Computed mean nearest-neighbour distance, surface energy and band gap across films that contain indium

Below are 8 films that contain indium with their mean nearest-neighbour distance, surface energy and band gap, as calculated in VASP with PBEsol.

```
crystal,crystal structure,film,mean nearest-neighbour distance (Å),surface energy (J/m²),band gap (eV)
BaIn2SiGe(100),I4mm,6.9 Å,2.869,0.538,0.00
AlIn4As5(100),I-4m2,8.5 Å,2.571,0.582,0.93
ScInPN(11-20),R3m,7.5 Å,2.161,0.653,1.28
GaIn2P3(100),I-4m2,8.1 Å,2.436,0.714,1.11
Ga4InP5(11-20),R3m,7.8 Å,2.350,0.772,1.17
ScZnInO4(11-20),R3m,8.5 Å,1.991,1.120,1.87
InNi2Sb(100),Pmn2_1,5.7 Å,2.528,1.291,0.00
In3Ni2(10-10),P-3m1,7.5 Å,2.534,1.427,0.00
```

Averaged over the 3 crystals that contain phosphorus, the band gap is 1.19 eV. For the rest it is 0.56 eV. There is a rough trend that the band gap is smaller where the mean nearest-neighbour distance is larger. AlIn4As5(100) and InNi2Sb(100) do not follow this. The mean nearest-neighbour distance of AlIn4As5(100) is larger (2.571 Å versus 2.528 Å), but its band gap of 0.93 eV is larger than the 0.00 eV of InNi2Sb(100).